**Table of electron affinity, minimum direct gap and ionisation energy for films with (001) faces**

Below are the electron affinity, minimum direct gap and ionisation energy of 7 films with (001) faces, all calculated with r2SCAN in the unnamed code.

\begin{tabular}{lrrrrr}
\hline
crystal & crystal structure & film & electron affinity (eV) & minimum direct gap (eV) & ionisation energy (eV) \\
\hline
Si(001) & Ia-3 & 6.7 Å, H-capped & 3.50 & 1.427 & 4.5 \\
MgTe(001) & rock salt & 14.9 Å & 4.16 & 1.449 & 5.2 \\
HfO2(001) & rutile & 14.6 Å & 1.63 & 4.241 & 5.8 \\
LiNbO3(001) & C2/c & 9.8 Å & 3.27 & 3.237 & 6.5 \\
Al2O3(001) & C2/m & 11.0 Å & 3.25 & 3.600 & 6.9 \\
BaMoO4(001) & I4\_1/a & 9.5 Å & 2.78 & 4.414 & 7.2 \\
CO2(001) & P4\_12\_12 & 12.7 Å & 3.13 & 6.480 & 9.5 \\
\hline
\end{tabular}

Looking at electron affinity, MgTe(001) comes out highest at 4.16 eV and HfO2(001) lowest at 1.63 eV. Where the electron affinity is larger, the minimum direct gap tends to be smaller. Compare CO2(001) with HfO2(001). The electron affinity of CO2(001) is larger (3.13 eV against 1.63 eV), and still its minimum direct gap of 6.480 eV is larger than that of HfO2(001), which is 4.241 eV.